# The minimum direct gap, formation energy, density and lattice parameter a of crystals of space group P2/c

We report the calculated minimum direct gap, formation energy, density and lattice parameter a of 8 crystals of space group P2/c. All values come from PBE+D3(BJ) runs in VASP.

| crystal | minimum direct gap (eV) | formation energy (eV/atom) | density (g/cm³) | a (Å) |
|---|---|---|---|---|
| ZrCl4 | 3.6 | −1.9182 | 2.809 | 6.324 |
| TiCl4 | 2.4 | −1.6544 | 2.541 | 6.110 |
| ZrBr4 | 2.8 | −1.6350 | 4.221 | 6.682 |
| ZrI4 | 1.8 | −1.2531 | 4.996 | 7.166 |
| HfI4 | 2.1 | −1.2366 | 5.748 | 7.156 |
| Zn2SO4 | 3.1 | −1.1929 | 3.803 | 5.518 |
| SnCl4 | 2.3 | −1.0233 | 3.180 | 6.351 |
| ZrPtS4 | 0.9 | −0.9706 | 5.727 | 5.682 |

- A higher density mostly goes with a smaller minimum direct gap.
- ZrBr4 departs from this trend: its density of 4.221 g/cm³ exceeds the 3.180 g/cm³ of SnCl4, yet its minimum direct gap of 2.8 eV is larger than the 2.3 eV of SnCl4.
- Zn2SO4 and TiCl4 break the trend as well: the density of Zn2SO4 is higher (3.803 g/cm³ against 2.541 g/cm³), while its minimum direct gap is larger (3.1 eV against 2.4 eV).
- The density of HfI4, 5.748 g/cm³, is close to that of ZrPtS4, 5.727 g/cm³. Their minimum direct gaps, 2.1 eV and 0.9 eV, are not.